**Point defects in crystals that contain carbon: outward shift of the neighbours and defect formation energy**

This table holds outward shift of the neighbours and defect formation energy of 9 point defects in crystals that contain carbon. None of it is measured. I calculated everything with PET-OMat-S in UPET.

```
crystal      crystal structure                                             defect  mean outward shift of neighbours (Å)  defect formation energy (eV)
Si4SnC5                    I-4                 C-on-Si antisite, cell of 40 atoms                                -0.224                         3.687
Si2CO6                      C2                       Si vacancy, cell of 35 atoms                                -0.058                        14.195
Al2Fe3Mo3C2              P-4m2  Al-on-Mo antisite (site 1 of 2), cell of 30 atoms                                -0.056                         0.172
Zr3HfC3N                   R3m  Hf-on-Zr antisite (site 1 of 3), cell of 32 atoms                                -0.015                        -0.163
Mn3W3C                   Fd-3m        Mn vacancy (12-fold site), cell of 27 atoms                                -0.012                         1.832
Ta6CN2                    P312    C-on-N antisite (site 1 of 2), cell of 27 atoms                                 0.002                         0.975
TiNbC2                  P4/mmm                       Ti vacancy, cell of 31 atoms                                 0.062                         5.952
Ti4C3N                    R-3m                        N vacancy, cell of 31 atoms                                 0.067                         2.829
Si3GeSnC3                 P3m1                Sn-on-Ge antisite, cell of 32 atoms                                 0.347                         1.183
```

The outward shift of the neighbours does not track the defect formation energy here, as far as I can see. Of all entries, the Sn-on-Ge antisite in Si3GeSnC3 has the largest outward shift of the neighbours (0.347 Å) and the C-on-Si antisite in Si4SnC5 the smallest (-0.224 Å). The defects are neutral, and their energies are for atoms exchanged with the pure elements.